### Calculated defect formation energy, outward shift of the neighbours and maximum shift of a host atom of point defects in crystals that contain niobium

The table lists the defect formation energy, outward shift of the neighbours and maximum shift of a host atom of 7 point defects in crystals that contain niobium, all calculated with rev-vdW-DF2 in VASP.

```
crystal      crystal structure                                             defect  defect formation energy (eV)  mean outward shift of neighbours (Å)  max. shift of a host atom (Å)
HfNbTe4                  P-6m2                Te-on-Nb antisite, cell of 24 atoms                         1.960                                   0.2                          0.327
NbWS4                     Pmma                 W-on-Nb antisite, cell of 24 atoms                         0.709                                   0.0                          0.038
NbWSe4                   P-6m2                 W-on-Nb antisite, cell of 24 atoms                         0.884                                   0.0                          0.081
NbFeSe4                  P-6m2                       Nb vacancy, cell of 23 atoms                         4.112                                   0.0                          0.079
Nb2Mo2Se7S                P3m1  Mo-on-Se antisite (site 1 of 7), cell of 36 atoms                         4.705                                  -0.2                          0.162
Nb2W2Te3Se5               P3m1   Nb-on-W antisite (site 2 of 2), cell of 36 atoms                        -1.044                                   0.0                          0.056
NbWSe2S2                 P-6m2                 Nb-on-W antisite, cell of 24 atoms                        -1.105                                   0.0                          0.034
```

Among these crystals, the Te-on-Nb antisite in HfNbTe4 has the largest maximum shift of a host atom, at 0.327 Å, while the Nb-on-W antisite in NbWSe2S2 has the smallest, at 0.034 Å. Where the maximum shift of a host atom is larger, the defect formation energy is usually higher too. An exception is the Te-on-Nb antisite in HfNbTe4 against the Nb vacancy in NbFeSe4: the Te-on-Nb antisite in HfNbTe4 has the larger maximum shift of a host atom of the two (0.327 Å against 0.079 Å), yet its defect formation energy of 1.960 eV is lower than that of the Nb vacancy in NbFeSe4 (4.112 eV). Of the entries, 4 contain tungsten, and their mean maximum shift of a host atom is 0.052 Å, compared with 0.189 Å for the remaining crystals.

Defect energies here refer to neutral defects, with atoms exchanged with the pure elements.